## Layer spacing and mean nearest-neighbour distance of sheets that contain sulfur

The table below covers 10 sheets that contain sulfur. The layer spacing and mean nearest-neighbour distance in it were calculated with PBE+D3(BJ), using GPAW.

```
crystal	form	layer spacing (Å)	mean nearest-neighbour distance (Å)
Al2CuS4	parallel, S over S	12.485	2.259
Ga2SeS	parallel, Se over Ga	7.854	2.419
NbGaSe2S2	2 layers	5.876	2.437
YBiSe2S	3 layers	9.418	2.784
GeSeS	3 layers	5.858	2.478
PtS2	4 layers	4.719	2.394
SnSeS	4 layers	5.940	2.639
TaNbS4	2 layers	5.787	2.466
SiSeS	parallel, Se over Se	5.899	2.375
VS2	turned 180°, S over S	6.326	2.350
```

Among these crystals, YBiSe2S has the largest mean nearest-neighbour distance, 2.784 Å, while Al2CuS4 has the smallest, 2.259 Å. If you try to match layer spacing against mean nearest-neighbour distance, nothing systematic comes out here.